This page gathers longitudinal speed of sound, Young's modulus, volume per atom and maximum zone-centre phonon frequency without LO shift for 15 crystals of space group Pmmm. None of these numbers are measured. They come from EAM calculations run in LAMMPS. A calculated crystal is not always one that can be made. Some of the crystals here exist only on paper, and calculations like these cannot settle the question.

| crystal | longitudinal speed of sound (km/s) | Young's modulus (GPa) | volume per atom (Å³) | max. phonon at Γ, no LO shift (cm⁻¹) |
|---|---|---|---|---|
| TaCuAgPt | 3.8 | 105.0 | 15.7 | 202.6 |
| AlCoNiPt | 4.5 | 126.4 | 13.0 | 316.1 |
| Fe2CoAu | 4.1 | 112.9 | 12.8 | 244.3 |
| Fe2CoPd | 4.8 | 119.1 | 12.5 | 268.6 |
| Ni3Pd | 4.8 | 151.7 | 12.0 | 282.9 |
| Fe2CoPt | 4.2 | 112.1 | 11.9 | 280.7 |
| Co2CuPt | 4.3 | 144.6 | 11.9 | 280.9 |
| Co2Ni4PdPt | 4.8 | 164.6 | 11.8 | 282.2 |
| FeCo2Pt | 4.3 | 131.1 | 11.8 | 288.0 |
| CoNiCuPt | 4.5 | 159.3 | 11.7 | 282.0 |
| CoNiCu2 | 5.2 | 176.9 | 11.4 | 301.9 |
| Fe2CoNi | 4.9 | 124.9 | 11.4 | 296.9 |
| Fe3Co3Ni2 | 5.1 | 138.6 | 11.3 | 307.4 |
| Fe3CoNi8 | 5.4 | 178.1 | 11.1 | 311.0 |
| FeNi2 | 7.0 | 341.8 | 10.5 | 456.8 |

FeNi2 comes out on top in longitudinal speed of sound, at 7.0 km/s, while TaCuAgPt sits at the bottom with 3.8 km/s. If you compare pairs of crystals, the one with the larger volume per atom mostly has the lower longitudinal speed of sound. The tendency does not hold for Fe2CoPd and FeCo2Pt. The volume per atom of Fe2CoPd is 12.5 Å³ and that of FeCo2Pt is 11.8 Å³, but the longitudinal speed of sound of Fe2CoPd (4.8 km/s) is higher than that of FeCo2Pt (4.3 km/s). Averaged over the 9 crystals that contain nickel, the longitudinal speed of sound is 5.1 km/s, compared with 4.2 km/s for the rest.